Comparison of crystals of two elements by minimum direct gap and reflectance at 589 nm

The table lists minimum direct gap and reflectance at 589 nm for 7 crystals of two elements, calculated with HSE06 in VASP 6.6.1.

\begin{tabular}{lrrr}
\hline
crystal & structure & minimum direct gap (eV) & reflectance at 589 nm (\%) \\
\hline
TeO2 & P4\_12\_12 & 4.2 & 13 \\
Mg2C3 & Pnnm & 3.5 & 18 \\
MgO & rock salt & 6.6 & 6 \\
BaO & NiAs type & 3.9 & 11 \\
KO & P4\_2/mnm & 3.2 & 4 \\
Ta2O5 & C2/m & 4.9 & 9 \\
NaO & P4\_2/mnm & 4.0 & 3 \\
\hline
\end{tabular}

Knowing the minimum direct gap of a crystal here says little about its reflectance at 589 nm. The highest reflectance at 589 nm belongs to Mg2C3 (18 %), the lowest to NaO (3 %).